Listed: 8 point defects in crystals that contain cadmium, with their maximum atomic spin moment and maximum gap near the Fermi level from HSEsol calculations in VASP 6.6.1. Structures: relaxed with PBEsol before these calculations.

| crystal | crystal structure | defect | max. spin moment of an atom (μB) | max. gap near the Fermi level (eV) |
|---|---|---|---|---|
| CdCl2 | – | Cd vacancy, sheet, cell of 35 atoms | 0.190 | 5.05 |
| CsCdF3 | cubic perovskite | 16.7% O | 0.781 | 2.42 |
| ZnCdSeS | R3m | Zn vacancy, cell of 27 atoms | 0.231 | 1.75 |
| Zn3CdO4 | Amm2 | 16.7% Cu | 0.778 | 1.64 |
| MgCdTe2 | P3m1 | Sb-doped, cell of 36 atoms | 0.036 | 1.53 |
| CdTe | wurtzite | Cd vacancy, cell of 35 atoms | 0.162 | 1.24 |
| Cd2PI | P3m1 | Cd vacancy (4-fold site), cell of 35 atoms | 0.229 | 0.64 |
| CdSnO3 | C2/m | 16.7% N | 0.643 | 0.38 |

The maximum gap near the Fermi level is largest for the Cd vacancy in CdCl2 (5.05 eV) and smallest for CdSnO3 with 16.7% N (0.38 eV). No clear link between maximum atomic spin moment and maximum gap near the Fermi level is visible here.